We calculated the density, effective hole mass, effective electron mass and lattice parameter a of 8 crystals of space group P-3m1 that contain oxygen with revTPSS, using VASP 6.6.1, and collected the results in the table.

| crystal | density (g/cm³) | hole mass (mₑ) | electron mass (mₑ) | a (Å) |
|---|---|---|---|---|
| Bi2O3 | 10.07 | 1.002 | 0.25 | 3.88 |
| LaLuAl2O6 | 6.31 | 1.798 | 0.38 | 3.52 |
| LaAl2BiO6 | 6.21 | 1.889 | 0.44 | 3.64 |
| As2O3 | 5.69 | 0.834 | 0.28 | 3.55 |
| LaYAl2O6 | 4.93 | 1.645 | 0.38 | 3.60 |
| Mg2ZnO3 | 4.69 | 1.039 | 0.29 | 3.00 |
| LaScAl2O6 | 4.63 | 1.640 | 0.39 | 3.47 |
| Mg3SO2 | 3.15 | 0.501 | 0.27 | 3.23 |

- Start with the extremes: the density is highest for Bi2O3, at 10.07 g/cm³, and lowest for Mg3SO2, at 3.15 g/cm³.
- In most cases a crystal with a larger lattice parameter a than another also has a higher density.
- One pair that goes against it is LaYAl2O6 (lattice parameter a 3.60 Å, density 4.93 g/cm³) and LaLuAl2O6 (lattice parameter a 3.52 Å, density 6.31 g/cm³). LaYAl2O6 has the larger lattice parameter a, yet its density is lower.

Calculations like these do not tell us whether all of these crystals can be made. Some of them exist only on paper.